### Calculated change in volume per atom and distance to the site's neighbours across point defects in crystals that contain silicon

This table covers 20 point defects in crystals that contain silicon. Its columns show the change in volume per atom and distance to the site's neighbours. Each value is the result of a calculation with PBE, done in VASP.

| crystal | crystal structure | defect | change in volume (%) | mean distance to neighbours (Å) |
|---|---|---|---|---|
| TiSiO4 | F-43m | 12.5% Al | 1.383 | 1.748 |
| SrSi2 | P4_332 | Ge-doped, cell of 24 atoms | 0.711 | 2.478 |
| SiO2 | rutile | 12.5% Al | 1.723 | 1.872 |
| Si2Ge3Sn | P3m1 | 8.33% P | −0.436 | 2.493 |
| Si2GeN4 | Cc | Bi-doped, cell of 28 atoms | 5.028 | 2.173 |
| HfTaSi | Amm2 | 25% Y | 2.766 | 2.955 |
| SiGeO4 | Cmmm | 12.5% Sb | 4.272 | 2.040 |
| Si2GeC | P3m1 | Bi-doped, cell of 36 atoms | 2.304 | 2.573 |
| Si | I-43m | Al-doped, cell of 46 atoms | 0.657 | 2.474 |
| WMo2Si6 | C222 | 16.7% Al | 1.948 | 2.659 |
| HfPtSi2 | Pmc2_1 | 12.5% Au, −1.2% biaxial strain in the (010) plane | 0.374 | 2.621 |
| PdPtSi2 | Pmn2_1 | 25% Sb | 10.610 | 2.841 |
| ZnAu2SiO4 | P-3m1 | P-doped, cell of 32 atoms | −11.574 | 2.251 |
| Si5Ge | Cmc2_1 | 16.7% P | −0.860 | 2.341 |
| Si3C | P-4m2 | 16.7% Sb | 8.519 | 2.520 |
| Ti3NiSi4 | Pm | 12.5% As | 0.750 | 2.609 |
| Ni7Si4 | P-6m2 | 8.33% Al | 0.765 | 2.298 |
| Si3GeO8 | P2/m | 16.7% B | 1.566 | 1.960 |
| Si3Sn | R3m | P-doped, cell of 28 atoms | −0.127 | 2.432 |
| Mg8SiGe3 | Pm-3m | Bi-doped, cell of 24 atoms | 3.200 | 2.909 |

PdPtSi2 with 25% Sb has the largest change in volume per atom in the table, at 10.610 %. P-doped ZnAu2SiO4 has the smallest, at −11.574 %. The change in volume per atom and the distance to the site's neighbours vary here without a clear connection.